Young's modulus, elastic constant C11 and density of crystals that contain magnesium

The table below lists the Young's modulus, elastic constant C11 and density of 12 crystals that contain magnesium. All values were calculated with r2SCAN using VASP 6.6.1.

```json
[
  {"crystal": "CsMgBi (P4/nmm)", "Young's modulus (GPa)": 27, "C11 (GPa)": 43.33, "density (g/cm³)": 5.2},
  {"crystal": "MgTe (R3m)", "Young's modulus (GPa)": 36, "C11 (GPa)": 57.66, "density (g/cm³)": 3.7},
  {"crystal": "MgBeCd2Te4 (P3m1)", "Young's modulus (GPa)": 41, "C11 (GPa)": 60.07, "density (g/cm³)": 5.0},
  {"crystal": "LaMg2Ag (Heusler)", "Young's modulus (GPa)": 46, "C11 (GPa)": 68.75, "density (g/cm³)": 5.2},
  {"crystal": "Mg3P (Cu3Au type)", "Young's modulus (GPa)": 47, "C11 (GPa)": 70.43, "density (g/cm³)": 2.3},
  {"crystal": "CsMg4As2P (P4/mmm)", "Young's modulus (GPa)": 53, "C11 (GPa)": 88.56, "density (g/cm³)": 3.2},
  {"crystal": "Mg2Pd (antifluorite)", "Young's modulus (GPa)": 56, "C11 (GPa)": 100.00, "density (g/cm³)": 4.2},
  {"crystal": "MgGaNi2 (Heusler)", "Young's modulus (GPa)": 124, "C11 (GPa)": 156.73, "density (g/cm³)": 7.0},
  {"crystal": "MgNi2Sb (Heusler)", "Young's modulus (GPa)": 126, "C11 (GPa)": 159.61, "density (g/cm³)": 7.7},
  {"crystal": "Mg3BN3 (P4/mmm)", "Young's modulus (GPa)": 154, "C11 (GPa)": 299.95, "density (g/cm³)": 2.8},
  {"crystal": "Mg4HfSiO8 (F-43m)", "Young's modulus (GPa)": 202, "C11 (GPa)": 252.68, "density (g/cm³)": 4.9},
  {"crystal": "MgAl4CdO8 (F-43m)", "Young's modulus (GPa)": 229, "C11 (GPa)": 269.22, "density (g/cm³)": 4.4}
]
```

The Young's modulus of MgAl4CdO8, 229 GPa, is the highest in the table, while that of CsMgBi, 27 GPa, is the lowest. If we compare the Young's modulus with the elastic constant C11, we see a general tendency for a higher Young's modulus to come with a higher elastic constant C11. Mg4HfSiO8 and Mg3BN3 are one example that goes against this tendency. Mg4HfSiO8 has the higher Young's modulus (202 GPa against 154 GPa), but its elastic constant C11 is lower: 252.68 GPa against 299.95 GPa.